Computed minimum direct gap and effective electron mass, crystals that contain oxygen

I ran PBE+U calculations in SIESTA for 12 crystals that contain oxygen and collected their minimum direct gap and effective electron mass in the table below. The geometries come from an earlier relaxation with PBE.

| crystal | structure | minimum direct gap (eV) | electron mass (mₑ) |
|---|---|---|---|
| BaCaSn2O6 | P4/mmm | 1.3 | 0.14 |
| Zn2GeSnO6 | R3 | 1.8 | 0.19 |
| ZrTiPb2O6 | Pmm2 | 2.8 | 0.33 |
| Ti2SnPb3O9 | P4mm | 2.3 | 0.50 |
| Sr2CaZr2O7 | I4mm | 3.4 | 0.53 |
| Sr2HfTiO6 | P4mm | 2.9 | 0.71 |
| BaSrTi2O6 | P4mm | 2.8 | 0.71 |
| Li2NbBiO6 | R-3 | 1.4 | 0.77 |
| MgGeSn2O6 | R3 | 2.1 | 0.80 |
| ZrHfTi2O8 | Pm | 3.7 | 1.03 |
| TiGe2O6 | C2 | 4.0 | 1.27 |
| SiO2 | C222_1 | 6.4 | 2.73 |

SiO2 has the largest effective electron mass in the table, 2.73 mₑ, and BaCaSn2O6 has the smallest effective electron mass, 0.14 mₑ. On the whole, the minimum direct gap is larger where the effective electron mass is larger. An exception is Li2NbBiO6: its effective electron mass is larger than that of ZrTiPb2O6 (0.77 mₑ against 0.33 mₑ), yet its minimum direct gap is smaller (1.4 eV against 2.8 eV). Taking only the 4 crystals that contain tin, I get a mean effective electron mass of 0.41 mₑ, against 1.01 mₑ for all other entries.